Calculated values of density and mean nearest-neighbour distance for crystals of four elements

We calculated the density and mean nearest-neighbour distance of 7 crystals of four elements with r2SCAN, running the unnamed code, and the values are set out in the table below. The mean atomic mass was derived from the formula of each crystal rather than from the calculations.

| crystal | mean atomic mass (u) | density (g/cm³) | mean nearest-neighbour distance (Å) |
|---|---|---|---|
| SrMnPF (P4/nmm) | 48 | 4.37 | 2.449 |
| GaIn3As2P2 (Fmm2) | 78 | 5.08 | 2.475 |
| TiNbSiGe (Cmm2) | 60 | 6.34 | 2.571 |
| Na3SbSe3S (R3m) | 57 | 3.70 | 2.595 |
| Sr4Ca2Li3Pt3 (P1) | 86 | 4.61 | 2.824 |
| LiTlIBr (R3m) | 105 | 5.52 | 3.031 |
| Cs2Sn2I3Br3 (Cmmm) | 112 | 4.24 | 3.184 |

The values of the mean nearest-neighbour distance spanned the range between SrMnPF, with 2.449 Å, and Cs2Sn2I3Br3, with 3.184 Å. As a tendency, the mean nearest-neighbour distance increased along with the mean atomic mass across the table. One exception was GaIn3As2P2: its mean atomic mass was higher than that of Na3SbSe3S (78 u against 57 u), yet its mean nearest-neighbour distance, 2.475 Å, was smaller than the 2.595 Å of Na3SbSe3S.